Here we consider 10 palladium vacancies and report their maximum shift of a host atom and defect formation energy, which were calculated at the PET-OMAD-S level with UPET.

```
crystal,crystal structure,defect,max. shift of a host atom (Å),defect formation energy (eV)
PdF3,R-3c,"Pd vacancy, cell of 31 atoms",0.174,3.3
PdPtSiGe,Pmn2_1,"Pd vacancy, cell of 31 atoms",0.232,1.6
Pd5PtSi3,Amm2,"Pd vacancy (site 1 of 3), cell of 35 atoms",0.207,1.5
CuPd7,Fm-3m,"Pd vacancy (next to 2 Cu and 10 Pd), cell of 31 atoms",0.056,1.5
NbPd3,I4/mmm,"Pd vacancy (site 1 of 2), cell of 35 atoms",0.051,1.5
Pd3Sn,Cu3Au type,"Pd vacancy, cell of 31 atoms",0.046,1.4
LiPd2Ge,Heusler,"Pd vacancy, cell of 31 atoms",0.254,1.0
PdPtGe,P-62m,"Pd vacancy, cell of 26 atoms",0.137,0.9
PdSe2,Pa-3,"Pd vacancy, cell of 23 atoms",0.082,0.9
Ag2PdO2,Immm,"Pd vacancy, cell of 34 atoms",0.301,0.9
```

Among these crystals, the Pd vacancy in Ag2PdO2 has the largest maximum shift of a host atom, at 0.301 Å, while the Pd vacancy in Pd3Sn has the smallest, at 0.046 Å. For these crystals, the defect formation energy and the maximum shift of a host atom appear to vary independently of one another.

These energies describe neutral defects and are referred to the pure elements as the source and sink of atoms.